## Computed mean nearest-neighbour distance, lattice parameter c and Fermi velocity in crystals of the CdI2 type

Using VASP 6.6.1 with r2SCAN, I calculated the mean nearest-neighbour distance, lattice parameter c and Fermi velocity of 13 crystals of the CdI2 type, as listed below.

| crystal | mean nearest-neighbour distance (Å) | c (Å) | mean Fermi velocity (×10⁵ m/s) |
|---|---|---|---|
| V2N | 1.9949 | 4.420 | 4.08 |
| BaSi2 | 2.7310 | 5.378 | 5.72 |
| NiRu2 | 2.6018 | 6.328 | 3.77 |
| Co2Ag | 2.4743 | 6.515 | 4.69 |
| NiIr2 | 2.5702 | 6.341 | 4.25 |
| Al2Pb | 2.9197 | 7.428 | 12.63 |
| AgAu2 | 2.8927 | 7.224 | 13.67 |
| Al2In | 2.8827 | 7.445 | 13.59 |
| MgAl2 | 2.8605 | 7.131 | 12.18 |
| Nb2N | 2.1702 | 4.859 | 6.25 |
| Co2Ni | 2.4517 | 6.062 | 3.56 |
| MnFe2 | 2.4223 | 5.942 | 2.97 |
| Al2Ga | 2.8239 | 6.956 | 14.17 |

There was a general tendency for a larger lattice parameter c to go with a larger mean nearest-neighbour distance. One exception was Co2Ag: its lattice parameter c was larger than that of BaSi2 (6.515 Å against 5.378 Å), yet its mean nearest-neighbour distance was smaller (2.4743 Å against 2.7310 Å). Al2Pb had the largest mean nearest-neighbour distance in the table (2.9197 Å), and V2N had the smallest mean nearest-neighbour distance (1.9949 Å).